For this table we calculated the density, longitudinal speed of sound and Young's modulus of 12 crystals of space group Cmmm, using PET-OMat-S as implemented in UPET.

```
crystal,density (g/cm³),longitudinal speed of sound (km/s),Young's modulus (GPa)
CaAg2Pt3,11.82,3.7,115
Sc4AlGaN6,4.59,9.1,339
NiIr2RuSi8,7.09,5.6,121
SnPb3S4,6.80,3.6,68
Al6NiCu2Ru3,6.81,6.4,229
Co2NiRuSi8,5.11,6.5,120
MnNi7,8.77,5.8,228
TiTa2NbO8,7.37,6.6,231
CuAg2Rh,10.32,4.2,114
CoIr2Sn3,11.43,4.5,179
AlIn3Au2,9.19,3.2,52
ZrTiNb2B8,6.06,9.4,501
```

Crystals with a higher longitudinal speed of sound tend to have a higher Young's modulus as well, though not in every case. An example that goes the other way: the longitudinal speed of sound of Co2NiRuSi8 (6.5 km/s) is higher than that of MnNi7 (5.8 km/s), and still Co2NiRuSi8 has a lower Young's modulus, 120 GPa compared with 228 GPa. Among the crystals in the table, ZrTiNb2B8 has the highest Young's modulus at 501 GPa, and AlIn3Au2 has the lowest at 52 GPa.